**Crystals of the CsCl type and their density and lattice parameter a**

Below are density and lattice parameter a of 7 crystals of the CsCl type, calculated with PBEsol using Quantum ESPRESSO. Unlike the other columns, the mean atomic mass needs no calculation beyond the formula.

```
crystal	mean atomic mass (u)	density (g/cm³)	a (Å)
ZnRe	126	15.4	3.003
HgO	108	13.8	2.968
TaAl	104	10.6	3.194
TlF	112	10.1	3.326
ZrRh	97	9.4	3.253
InF	67	6.4	3.266
SiSn	73	5.9	3.450
```

As a rule, the entries with a larger lattice parameter a are those with a lower density. Compare ZnRe with HgO. ZnRe has the larger lattice parameter a, 3.003 Å against 2.968 Å, and still its density of 15.4 g/cm³ is higher than the 13.8 g/cm³ of HgO.